## Calculated elastic constant C44, formation energy, Young's modulus and maximum zone-centre phonon frequency without LO shift for crystals that contain tin

The elastic constant C44, formation energy, Young's modulus and maximum zone-centre phonon frequency without LO shift given here for 12 crystals that contain tin are results of PET-OMAD-S calculations carried out with UPET.

```
crystal	structure	C44 (GPa)	formation energy (eV/atom)	Young's modulus (GPa)	max. phonon at Γ, no LO shift (cm⁻¹)
Ta3GeSnC3	R3m	31	0.3913	124.45	716.14
GeSn2S3	P-3m1	52	-0.3918	75.20	223.63
CuAu2Sn3	P-3m1	32	-0.1686	71.79	211.07
Ag3Sn	Cu3Au type	28	-0.0338	64.45	161.48
Cu2ZnSnSe4	I-42m	34	-0.3647	64.07	222.09
Sn2Pb5Se2S5	R3m	45	-0.5183	63.60	217.65
ZnSnTe2	R-3m	24	-0.2337	51.39	140.88
GaAuSnS4	I-4	24	-0.3825	45.91	342.56
SnPbTeSe	R3m	37	-0.4037	44.94	119.95
Cs2SrSnCl6	P4/mmm	5	-1.9004	27.24	255.32
Rb2HgSnTe4	I-42m	6	-0.5558	21.98	184.38
ZrSnSe4	I-4	9	-0.5773	11.01	267.27
```

A tendency is seen for the Young's modulus to be higher in crystals whose formation energy is higher. This does not hold for ZnSnTe2 and GeSn2S3. The formation energy of ZnSnTe2 is higher, -0.2337 eV/atom against -0.3918 eV/atom, while its Young's modulus is lower, 51.39 GPa against 75.20 GPa. Ta3GeSnC3 has the highest Young's modulus of the table, 124.45 GPa, and ZrSnSe4 the lowest, 11.01 GPa.